The following table gives calculated values for 12 crystals that contain niobium: the mean nearest-neighbour distance and formation energy, obtained with PBEsol in VASP 6.6.1.

```
crystal              mean nearest-neighbour distance (Å)  formation energy (eV/atom)
NbVSi2 (R-3m)                                       2.45                     -0.1597
Ta3NbMo4 (P4/mmm)                                   2.77                     -0.1750
Ta2NbWGe8 (Pmmm)                                    2.73                     -0.2451
NbRuSi2 (I-4m2)                                     2.57                     -0.3507
TiNb3H8 (Pm-3m)                                     1.92                     -0.4108
Nb3Co3SiGe2 (P-62m)                                 2.44                     -0.5547
HfNbRu4Si4 (P4/mmm)                                 2.46                     -0.5879
TaNbS5 (P2/m)                                       2.29                     -0.6342
Ta2NbC3 (C2/m)                                      2.21                     -0.6682
HfNb3Se5O3 (Pmm2)                                   2.20                     -1.4782
BaScNbSnO6 (R3m)                                    2.11                     -2.8097
Ca3Nb2O8 (C2/m)                                     1.94                     -2.9705
```

Crystals with a higher formation energy tend to have a larger mean nearest-neighbour distance as well, though not without exception. The trend does not hold for TiNb3H8 and Ta2NbC3. Although TiNb3H8 has the higher formation energy, -0.4108 eV/atom compared with -0.6682 eV/atom, its mean nearest-neighbour distance of 1.92 Å is smaller than that of Ta2NbC3, 2.21 Å. Likewise, the tendency does not hold for NbVSi2 and Ta2NbWGe8. NbVSi2 has the higher formation energy of the two (-0.1597 eV/atom, while Ta2NbWGe8 has -0.2451 eV/atom), and yet its mean nearest-neighbour distance (2.45 Å) is smaller than that of Ta2NbWGe8 (2.73 Å). The formation energy ranges from -2.9705 eV/atom for Ca3Nb2O8 to -0.1597 eV/atom for NbVSi2.